Crystals of space group R32 compared by maximum atomic spin moment, mean nearest-neighbour distance, band gap and density

The table lists maximum atomic spin moment, mean nearest-neighbour distance, band gap and density for 7 crystals of space group R32, all calculated with r2SCAN in VASP 6.6.1. Whether every crystal here can actually be made is not shown by these calculations. Some are known only on paper.

```
crystal     max. spin moment of an atom (μB)  mean nearest-neighbour distance (Å)  band gap (eV)  density (g/cm³)
SrTi2B2O7                              0.917                                 1.59           0.40              2.8
LaFe3B4O12                             4.191                                 1.52           1.52              4.4
Fe6TeSe5                               3.209                                 2.50           0.66              6.4
CuSnO3                                 0.653                                 2.03           0.00              6.8
BaHfFe2O6                              4.119                                 2.02           0.23              7.2
HfFe2PbO6                              4.123                                 2.02           0.34              8.4
LaRu2BiO6                              0.772                                 2.10           0.00              8.7
```

As a rule, a larger band gap goes with a larger maximum atomic spin moment in this table. Against the trend, the maximum atomic spin moment of SrTi2B2O7 (0.917 μB) is smaller than that of BaHfFe2O6 (4.119 μB), even though the band gap of SrTi2B2O7 is larger, 0.40 eV against 0.23 eV.